I ran PET-OMat-S calculations in UPET for 16 crystals of space group Pmn2_1 that contain nitrogen. The table gives the resulting lattice parameter c and density for each of them.

| crystal | c (Å) | density (g/cm³) |
|---|---|---|
| W3MoN4 | 4.95 | 14.167 |
| VWN2 | 5.52 | 9.540 |
| HfTiN | 5.12 | 9.496 |
| Cd3WN4 | 5.82 | 7.558 |
| Nb2VN3 | 5.04 | 7.463 |
| Zn3WN4 | 5.37 | 7.179 |
| Zn3TeN4 | 5.44 | 6.063 |
| Ga2AsN | 5.05 | 5.616 |
| In2PN | 6.28 | 5.513 |
| InAlN2 | 5.34 | 5.395 |
| Ga2PN | 5.77 | 4.825 |
| GaAlN2 | 5.13 | 4.631 |
| Li2AlAgN2 | 4.83 | 4.568 |
| GaBPN | 5.32 | 4.377 |
| AlBN2 | 4.54 | 3.356 |
| Al2PN | 5.56 | 2.756 |

The density and lattice parameter c columns show no clear relation to each other. Moving one element down its group gives Al2PN 5.56 Å, Ga2PN 5.77 Å, In2PN 6.28 Å. The lattice parameter c increases throughout.

Averaged over the 4 crystals that contain phosphorus, the lattice parameter c is 5.73 Å, against 5.18 Å for the rest. Of all entries, In2PN has the largest lattice parameter c, at 6.28 Å, and AlBN2 the smallest, at 4.54 Å.